The following table collects the calculated mean nearest-neighbour distance, band gap, electron affinity and ionisation energy of 12 films with (10-10) faces. The calculations were carried out in VASP at the PBEsol level.

| crystal | crystal structure | film | mean nearest-neighbour distance (Å) | band gap (eV) | electron affinity (eV) | ionisation energy (eV) |
|---|---|---|---|---|---|---|
| Zn3Te2S(10-10) | – | 11 Å, S at the surface | 2.448 | 1.4 | 4.1 | 5.427 |
| Li2ZrF6(10-10) | P-31m | 4.3 Å | 1.939 | 6.8 | 1.9 | 8.694 |
| ZnTe(10-10) | wurtzite | 14.8 Å | 2.593 | 1.6 | 3.6 | 5.143 |
| Ga3P2N(10-10) | – | 10 Å, N at the surface | 2.127 | 0.8 | 4.2 | 5.029 |
| BN(10-10) | wurtzite | 4.4 Å | 1.418 | 4.6 | 1.2 | 5.815 |
| Ga2SbP(10-10) | – | 8 Å, P at the surface | 2.418 | 0.6 | 4.7 | 5.330 |
| Al6SbAs5(10-10) | P31m | 12.2 Å | 2.454 | 1.3 | 4.0 | 5.270 |
| LiBr(10-10) | wurtzite | 10.7 Å | 2.455 | 4.9 | 2.2 | 7.088 |
| Mg3Zn2CdTe6(10-10) | P31m | 13.4 Å | 2.668 | 1.9 | 3.6 | 5.577 |
| Ga5InAs6(10-10) | P31m | 6.1 Å | 2.446 | 0.9 | 4.5 | 5.379 |
| GaP(10-10) | wurtzite | 6.6 Å | 2.296 | 1.4 | 3.9 | 5.299 |
| CdSe(10-10) | wurtzite | 7.5 Å | 2.572 | 1.3 | 4.4 | 5.701 |

A larger band gap goes, as a rule, with a smaller electron affinity. The tendency does not hold for Zn3Te2S(10-10) and Al6SbAs5(10-10). With a band gap of 1.4 eV, Zn3Te2S(10-10) exceeds Al6SbAs5(10-10) (1.3 eV), but the electron affinity of Zn3Te2S(10-10), 4.1 eV, is larger than that of Al6SbAs5(10-10), 4.0 eV. With respect to the electron affinity, the extremes are Ga2SbP(10-10) at 4.7 eV and BN(10-10) at 1.2 eV.